**Crystals that contain bismuth: volumes per atom**

For 13 crystals that contain bismuth, volumes per atom were calculated with PBE, using Quantum ESPRESSO. The results are tabulated below. The mean atomic mass column comes from the chemical formula, not from the calculations.

| crystal | structure | volume per atom (Å³) | mean atomic mass (u) |
|---|---|---|---|
| Cr2AgBiO8 | I-4 | 13.0 | 45.7 |
| AlBiO4 | P3_221 | 16.7 | 50.0 |
| LaScAlBiO6 | R3 | 13.4 | 51.6 |
| La2AlBiO6 | R-3 | 14.2 | 61.0 |
| TaBiO4 | I4_1/a | 13.8 | 75.7 |
| Ga3BiP2 | I-4m2 | 24.6 | 80.0 |
| NaBiSeS | Pmn2_1 | 25.3 | 85.8 |
| V2MnCoBi2 | R3m | 17.6 | 105.6 |
| Ba2ZnBiP | Ima2 | 33.7 | 116.0 |
| Bi2Sb2Te3Se3 | Cm | 33.2 | 128.1 |
| Y4Bi3Sb | Pm-3m | 31.1 | 138.0 |
| Hg2BiCl | R3m | 38.2 | 161.4 |
| InTlBi2 | P4/mmm | 31.3 | 184.3 |

A larger volume per atom generally goes with a higher mean atomic mass, though not in every case. An exception: AlBiO4 has a larger volume per atom than TaBiO4 (16.7 Å³, 13.8 Å³), while its mean atomic mass of 50.0 u is lower than the 75.7 u of TaBiO4. At the top of the volume per atom range is Hg2BiCl with 38.2 Å³. At the bottom is Cr2AgBiO8 with 13.0 Å³.